The following table lists 8 tin-doped crystals that contain selenium together with their substitution energy and change in volume per atom, values that were obtained from HSE06 calculations carried out in the unnamed code.

| crystal | crystal structure | defect | substitution energy (eV) | change in volume (%) |
|---|---|---|---|---|
| Cu3BiSe4 | I-42m | Sn-doped, cell of 32 atoms | -1.035 | -1.0 |
| SrAgBiSe3 | P2_1/m | Sn-doped, cell of 24 atoms | 0.503 | -0.7 |
| PdSe2 | Pa-3 | Sn-doped, cell of 24 atoms | 0.838 | 4.4 |
| Ga4CdSb4Se | R3m | Sn-doped, cell of 30 atoms | 1.105 | 0.1 |
| GeSe2 | I-42d | Sn-doped, cell of 48 atoms | 1.225 | 0.2 |
| ZnSe | wurtzite | Sn-doped, cell of 36 atoms | 2.252 | 2.9 |
| Ti5Se4 | I4/m | Sn-doped, cell of 27 atoms | 3.128 | 3.0 |
| TiSe | NiAs type | Sn-doped, cell of 36 atoms | 4.161 | 4.8 |

As a rough tendency, rather than a strict rule, the change in volume per atom is larger for those crystals whose substitution energy is higher. Sn-doped GeSe2 runs against this tendency: its substitution energy of 1.225 eV is higher than that of Sn-doped PdSe2 (0.838 eV), yet its change in volume per atom, 0.2 %, is smaller than the 4.4 % found for Sn-doped PdSe2. The highest substitution energy in the table is found for Sn-doped TiSe, namely 4.161 eV, and the lowest for Sn-doped Cu3BiSe4, namely -1.035 eV.

The defect energies are those of neutral defects, with atoms exchanged with the pure elements.